# Point defects in crystals that contain silicon: change in volume per atom and distance to the site's neighbours

Below are the change in volume per atom and distance to the site's neighbours of 12 point defects in crystals that contain silicon, all calculated in VASP at the r2SCAN level.

| crystal | crystal structure | defect | change in volume (%) | mean distance to neighbours (Å) |
|---|---|---|---|---|
| Al2SiO5 | Pnma | Ge-doped, cell of 32 atoms | 1.48 | 1.7373 |
| Si5GeN8 | Pm | Al-doped, cell of 28 atoms | 1.69 | 1.8238 |
| MoSi2C3 | P3m1 | 6.25% In | 2.10 | 2.1174 |
| Si3Ge2 | C2/m | 16.7% Co | −12.18 | 2.3553 |
| Si3Ge3Sn2 | P3m1 | 16.7% As | 1.59 | 2.4756 |
| Si3Ge | R3m | 25% As, +4.5% biaxial strain in the (0001) plane | −1.18 | 2.5082 |
| ZrTiPt2Si2 | Pmn2_1 | Ge-doped, cell of 24 atoms | 0.68 | 2.6604 |
| SiSn | Pmma | 12.5% Sb | 4.11 | 2.7484 |
| Zr4Co7Si6 | Im-3m | 16.7% Sn | 3.97 | 2.7581 |
| TiSi | Cmmm | 25% Ge | 3.09 | 2.7706 |
| Hf3Si2 | P4/mbm | Zr-doped, cell of 30 atoms | 0.26 | 2.7779 |
| ScAuSi | P-6m2 | 12.5% Ti | −1.07 | 3.0272 |

No clear link between change in volume per atom and distance to the site's neighbours appears in these values. The change in volume per atom is largest for SiSn with 12.5% Sb, at 4.11 %, and smallest for Si3Ge2 with 16.7% Co, at −12.18 %.